The following table gives effective electron mass, density, formation energy and mean nearest-neighbour distance for 7 crystals of space group Pm, as calculated by VASP 6.6.1 at the HSE06 level. Not all of these crystals are necessarily makeable. The calculations do not address this, and some crystals exist only on paper.

```
crystal      electron mass (mₑ)  density (g/cm³)  formation energy (eV/atom)  mean nearest-neighbour distance (Å)
ZnCd3Te2SeS                0.12             5.40                      -0.612                               2.6133
MgZnCd2Te4                 0.13             5.15                      -0.694                               2.7414
SiSn5N8                    0.20             5.71                       0.102                               1.9402
CuAg3Sb4S8                 0.38             5.07                      -0.238                               2.4416
Cu3AgSb4S8                 0.38             4.99                      -0.278                               2.3721
Ba4ClF7                    0.50             4.71                      -3.810                               2.6198
Si5SnN8                    0.51             3.91                      -0.895                               1.7450
```

The data show a general tendency for effective electron mass to fall as density rises. One exception: density is 5.71 g/cm³ for SiSn5N8 and 5.40 g/cm³ for ZnCd3Te2SeS, while effective electron mass is 0.20 mₑ for SiSn5N8 and 0.12 mₑ for ZnCd3Te2SeS, so the effective electron mass of SiSn5N8 is larger despite its higher density.